Each row of the table belongs to one of 12 crystals that contain aluminium and gives density, mean nearest-neighbour distance and minimum direct gap, calculated with HSE06 in VASP.

```
crystal,density (g/cm³),mean nearest-neighbour distance (Å),minimum direct gap (eV)
AlCuTe2 (I-42d),5.18,2.614,2.20
AlAg2BSe4 (I-4),5.40,2.263,2.45
Al2InP3 (I-4m2),3.28,2.404,2.55
GaAlAs2 (P3m1),4.48,2.454,1.68
AlGaAg2S4 (I-4),4.25,2.341,2.73
AlCdNO (Pmc2_1),5.50,1.923,2.73
Al2CuAgO4 (P-6m2),5.72,1.919,3.46
Al2InAs3 (I-4m2),4.43,2.493,1.88
Al5InAs6 (P3m1),4.08,2.473,1.88
Al2Ga4As3P3 (P3m1),4.17,2.396,1.85
Al4InSb4P (I-4),4.37,2.550,2.06
Al2InSb3 (I-4m2),4.75,2.703,1.49
```

A tendency is clear: where the mean nearest-neighbour distance is larger, the minimum direct gap is mostly smaller. AlCuTe2 runs against this: its mean nearest-neighbour distance is larger than that of GaAlAs2 (2.614 Å against 2.454 Å), yet its minimum direct gap, 2.20 eV, is larger than the 1.68 eV of GaAlAs2. The minimum direct gap is largest for Al2CuAgO4 (3.46 eV) and smallest for Al2InSb3 (1.49 eV).